A table of crystals that contain zinc with their volume per atom and density

For 9 crystals that contain zinc, the table gives the volume per atom and density. These are calculated values, obtained with MACE-MPA-0+D3(BJ) in MACE 0.3.16. Unlike the other columns, the mean atomic mass needs no calculation of this kind, since the formula alone fixes it.

<table>
<tr><th>crystal</th><th>mean atomic mass (u)</th><th>volume per atom (Å³)</th><th>density (g/cm³)</th></tr>
<tr><td>ZnSnSb2 (I-42d)</td><td>106.9</td><td>30.90</td><td>5.7</td></tr>
<tr><td>MgZnCd2Se4 (Pm)</td><td>78.8</td><td>26.64</td><td>4.9</td></tr>
<tr><td>Zn3HgSe2S2 (Amm2)</td><td>77.3</td><td>22.68</td><td>5.7</td></tr>
<tr><td>Mg5Zn3S8 (R3m)</td><td>35.9</td><td>16.55</td><td>3.6</td></tr>
<tr><td>ZnCdO2 (Cm)</td><td>52.4</td><td>14.16</td><td>6.1</td></tr>
<tr><td>Mg2ZnCdO4 (P3m1)</td><td>36.3</td><td>12.99</td><td>4.6</td></tr>
<tr><td>La2ZnSnO6 (Fm-3m)</td><td>55.8</td><td>12.95</td><td>7.2</td></tr>
<tr><td>MgZn2O3 (Cm)</td><td>33.8</td><td>12.04</td><td>4.7</td></tr>
<tr><td>ZnCu2O4 (I4_1/amd)</td><td>36.6</td><td>11.31</td><td>5.4</td></tr>
</table>

The volume per atom ranges from 11.31 Å³ for ZnCu2O4 up to 30.90 Å³ for ZnSnSb2. If we compare two crystals, the one with the larger volume per atom will in most cases also have the higher mean atomic mass. Mg5Zn3S8 and La2ZnSnO6 go against the tendency. Although the volume per atom of Mg5Zn3S8 is larger (16.55 Å³ versus 12.95 Å³), its mean atomic mass is lower than that of La2ZnSnO6 (35.9 u versus 55.8 u). Averaged over the 5 crystals that contain oxygen, the volume per atom is 12.69 Å³, compared with 24.19 Å³ for the remaining crystals.